This data set lists the outward shift of the neighbours, defect formation energy, maximum gap near the Fermi level and maximum shift of a host atom of 14 arsenic vacancies in crystals that contain arsenic, all calculated with PBEsol in GPAW.

```
crystal    crystal structure                                                defect  mean outward shift of neighbours (Å)  defect formation energy (eV)  max. gap near the Fermi level (eV)  max. shift of a host atom (Å)
BAs              zinc blende                          As vacancy, cell of 31 atoms                                 0.105                           5.8                                0.74                           0.11
Al5GaAs6                P3m1            As vacancy (site 6 of 6), cell of 35 atoms                                -0.329                           3.7                                0.51                           0.57
Al2GaAs3                Imm2  As vacancy (next to 2 Al and 2 Ga), cell of 29 atoms                                -0.269                           3.7                                0.54                           0.35
Al5Ga2As7                 C2            As vacancy (site 2 of 4), cell of 27 atoms                                -0.268                           3.7                                0.54                           0.69
Al4GaAs5                Imm2  As vacancy (next to 2 Al and 2 Ga), cell of 29 atoms                                -0.275                           3.6                                0.56                           0.34
Ga3AlAs4                Pmm2           As vacancy (next to 4 Ga), cell of 31 atoms                                -0.254                           3.4                                0.54                           0.28
AlGa4As5                 I-4           As vacancy (next to 4 Ga), cell of 29 atoms                                -0.334                           3.3                                0.35                           0.37
GaAlAs2                   Cm            As vacancy (site 6 of 8), cell of 31 atoms                                -0.190                           3.3                                0.23                           0.61
BeSiAs2                I-42d                          As vacancy, cell of 31 atoms                                 0.020                           3.2                                0.27                           0.35
AlGa7As8                  Pm            As vacancy (site 6 of 6), cell of 31 atoms                                -0.231                           3.2                                0.32                           0.72
AlInAs2                P-4m2                          As vacancy, cell of 31 atoms                                -0.213                           3.1                                0.81                           0.56
GeAsSe                     –                   As vacancy, sheet, cell of 23 atoms                                -0.037                           1.6                                0.79                           0.83
K2GeAs2                 Ibam                          As vacancy, cell of 29 atoms                                -0.154                           1.4                                0.46                           0.24
As2Se3                     –                   As vacancy, sheet, cell of 29 atoms                                -0.234                           1.3                                0.89                           0.92
```

Of all entries, the As vacancy in As2Se3 has the largest maximum gap near the Fermi level, at 0.89 eV, while the As vacancy in GaAlAs2 has the smallest maximum gap near the Fermi level, at 0.23 eV. In this table, the maximum shift of a host atom and the maximum gap near the Fermi level show no clear relation to each other. Splitting the table into the 8 crystals that contain gallium and all others gives mean maximum gaps near the Fermi level of 0.45 eV and 0.66 eV, respectively. The defects considered here are neutral, with energies given for atoms exchanged with the pure elements.